Here we look at 12 silicon-doped crystals. For each one, the table gives the distance to the site's neighbours and maximum gap near the Fermi level, calculated with PBE using VASP.

```
crystal   crystal structure                                                                 defect  mean distance to neighbours (Å)  max. gap near the Fermi level (eV)
AlBAs2                  R3m                                             Si-doped, cell of 28 atoms                            2.480                                0.29
Cu3AsS4              Pmn2_1                                             Si-doped, cell of 32 atoms                            2.169                                1.17
GaAlP2                 P3m1                                             Si-doped, cell of 36 atoms                            2.305                                1.33
AlGa2N3                  R3                                             Si-doped, cell of 24 atoms                            1.788                                2.19
OsSb2                  Pnnm                                             Si-doped, cell of 24 atoms                            2.798                                0.21
Al5GaN6                  R3                                             Si-doped, cell of 48 atoms                            1.791                                3.48
AlSb                 Cmc2_1  Si-doped, +1.2% biaxial strain in the (11-20) plane, cell of 32 atoms                            2.710                                0.56
GaIn3O6                  R3                                             Si-doped, cell of 40 atoms                            1.867                                1.00
AlInP2                P-4m2                                             Si-doped, cell of 32 atoms                            2.329                                1.38
HfO2               P4_2/nmc      Si-doped, −3% biaxial strain in the (001) plane, cell of 24 atoms                            1.699                                4.00
In2CdO4              spinel                                             Si-doped, cell of 28 atoms                            1.871                                0.72
Sr3AlAs3               Cmce                                             Si-doped, cell of 28 atoms                            2.458                                0.82
```

Of all the crystals in the table, Si-doped OsSb2 has the largest distance to the site's neighbours, at 2.798 Å, and Si-doped HfO2 has the smallest distance to the site's neighbours, at 1.699 Å. Comparing any two crystals in the table, the one with the larger distance to the site's neighbours will usually have the smaller maximum gap near the Fermi level. This is a general pattern rather than a rule without exceptions. We can see an exception when we compare Si-doped AlInP2 with Si-doped GaIn3O6. Si-doped AlInP2 has the larger distance to the site's neighbours (2.329 Å against 1.867 Å), and yet its maximum gap near the Fermi level of 1.38 eV is larger than the 1.00 eV of Si-doped GaIn3O6. Let us look at one more case that does not follow the pattern. For Si-doped GaAlP2 the distance to the site's neighbours is 2.305 Å and for Si-doped In2CdO4 it is 1.871 Å, so Si-doped GaAlP2 has the larger distance to the site's neighbours. Even so, its maximum gap near the Fermi level of 1.33 eV is larger than the value of 0.72 eV for Si-doped In2CdO4.